The table below lists the lattice parameter c and volume per atom of 11 crystals with the wurtzite structure, all calculated with r2SCAN+D4 in VASP.

```
crystal   c (Å)  volume per atom (Å³)
InSb     7.5820                 34.83
AlSb     7.1607                 29.24
GaSb     7.0997                 28.46
InAs     7.0593                 28.20
CdSe     7.0588                 28.60
InP      6.8198                 25.48
AlAs     6.5660                 22.65
AlP      6.3274                 20.31
LiCl     6.1919                 20.17
InN      5.7123                 15.52
SiC      5.0343                 10.25
```

Among the crystals in the table, InSb has the largest lattice parameter c at 7.5820 Å, and SiC has the smallest at 5.0343 Å. There is a general trend in the table for the volume per atom to be larger where the lattice parameter c is larger.

An example that goes the other way: the lattice parameter c of GaSb (7.0997 Å) is larger than that of CdSe (7.0588 Å), and still GaSb has a smaller volume per atom, 28.46 Å³ compared with 28.60 Å³. In the series AlSb 7.1607 Å, GaSb 7.0997 Å, InSb 7.5820 Å, only one element changes, moving down its group, but the lattice parameter c does not move in one direction throughout.